## A table of crystals that contain chromium: maximum atomic spin moment, degree of spin polarisation near the Fermi level and mean nearest-neighbour distance

Using PBE in VASP 6.6.1, we calculated the maximum atomic spin moment, degree of spin polarisation near the Fermi level and mean nearest-neighbour distance of 12 crystals that contain chromium, and the results are collected in the table below. Mean atomic masses come straight from the formulae rather than from the calculations.

| crystal | max. spin moment of an atom (μB) | degree of spin polarisation (%) | mean nearest-neighbour distance (Å) | mean atomic mass (u) |
|---|---|---|---|---|
| KGdCr2O6 (P4/mmm) | 6.8 | 100 | 2.0451 | 39.63 |
| TiCrO3 (R32) | 2.7 | 1 | 1.9901 | 29.57 |
| TaCrS2O2 (Cmmm) | 2.7 | 55 | 2.1434 | 54.84 |
| LaCrSbO (P4/nmm) | 2.6 | 29 | 2.5274 | 82.17 |
| Lu2VCrO6 (P4/mmm) | 2.5 | 34 | 2.0429 | 54.89 |
| Cr2GaCo (Heusler) | 2.2 | 61 | 2.5506 | 58.16 |
| Ta4NbCrC4 (C2/m) | 1.7 | 36 | 2.1551 | 91.67 |
| Mg2CrB6 (P6/mmm) | 1.4 | 52 | 1.9654 | 18.39 |
| Cr2FeSnC (P4/mmm) | 1.4 | 38 | 2.1212 | 58.11 |
| CrFeBP (Pmn2_1) | 1.2 | 36 | 2.1408 | 37.41 |
| HfCrAlC (P6_3mc) | 1.0 | 9 | 2.2431 | 67.37 |
| Cr3TlB4 (Pmmm) | 0.6 | 0 | 2.0341 | 50.45 |

Of all the crystals here, Cr2GaCo has the largest mean nearest-neighbour distance, at 2.5506 Å, and Mg2CrB6 the smallest mean nearest-neighbour distance, at 1.9654 Å. As a loose trend, the mean atomic mass is higher in those crystals whose mean nearest-neighbour distance is larger. The trend is not without exceptions. The mean nearest-neighbour distance of Cr2GaCo is larger than that of Ta4NbCrC4, 2.5506 Å compared with 2.1551 Å, but the mean atomic mass of Cr2GaCo is lower: 58.16 u against 91.67 u. Although Ta4NbCrC4 and CrFeBP barely differ in mean nearest-neighbour distance (2.1551 Å and 2.1408 Å), their mean atomic mass is clearly different (91.67 u and 37.41 u).